## Table of band gaps for crystals that contain fluorine

This entry gives band gaps for 14 crystals that contain fluorine. The values come from LDA calculations in Elk. Geometries were not relaxed here. They were taken from a relaxation with r2SCAN. The mean atomic mass is given for reference. It follows directly from the formula.

```
crystal      structure  mean atomic mass (u)  band gap (eV)
LiF          rock salt                    13            9.2
Li2ClF          P4/mmm                    17            6.2
CaHF            P4/nmm                    20            2.2
CaF2            Pmc2_1                    26            6.0
CaF2              Pnma                    26            7.4
CaF2            P4/mmm                    26            4.9
CaF2          fluorite                    26            7.0
AlCuF4           P-43m                    28            0.5
Sr2Ti2P2OF2     I4/mmm                    43            0.0
Cu2ClF          P4/mmm                    45            0.0
KWN2F           P4/mmm                    54            0.0
RbWN2F          P4/mmm                    63            0.0
InF          rock salt                    67            0.8
Sr2Au2SeSF2       P4mm                    90            0.2
```

The mean band gap is 5.5 eV over the 5 crystals that contain calcium. Over the others it is 1.9 eV. A larger band gap mostly goes with a lower mean atomic mass in this table. InF goes against this: its band gap is larger than that of Sr2Ti2P2OF2 (0.8 eV against 0.0 eV), yet its mean atomic mass is higher (67 u against 43 u). Band gaps from LDA are usually smaller than measured ones.